Computed volume per atom and effective electron mass for a set of crystals of four elements

For 18 crystals of four elements, the volume per atom and effective electron mass listed here were calculated with r2SCAN, using VASP.

```
crystal	volume per atom (Å³)	electron mass (mₑ)
ZnH2SO5 (P-1)	9.72	0.49
Hf2SiSnO8 (Cmm2)	11.09	0.64
YAl2Cu3O6 (C2/m)	11.51	0.68
KLaTi2O6 (Amm2)	11.97	0.69
RbAlC2O6 (R-3)	12.18	1.40
Ca3CdC4O12 (P-1)	12.35	1.00
Sr2MgWO6 (I4/m)	12.41	1.20
Sr2HfSnO6 (P4/mcc)	13.45	0.45
AlHgNO (Pmma)	15.88	0.58
SiGeP2O (P2_1)	19.16	0.43
MgZn2HgS4 (Pm)	21.81	0.17
GaCd2AgS4 (Pmn2_1)	23.49	0.17
NaAlHg2S4 (I-42m)	24.26	0.18
In6Te2SeS12 (I4/m)	26.02	0.32
Cd5TeSe3S (Pm)	29.37	0.10
Cd4Te2SeS (P3m1)	31.08	0.10
Mg3Zn3Cd2Te8 (Cmm2)	32.06	0.15
CsKCdSe2 (P-4m2)	35.55	0.29
```

As a rule, the volume per atom tends to be smaller where the effective electron mass is larger. An exception appears with Sr2MgWO6 and ZnH2SO5. Although Sr2MgWO6 has the larger effective electron mass (1.20 mₑ against 0.49 mₑ), its volume per atom of 12.41 Å³ is larger than the 9.72 Å³ of ZnH2SO5. Averaged over the 10 crystals that contain oxygen, the effective electron mass comes to 0.76 mₑ, while the others average 0.18 mₑ.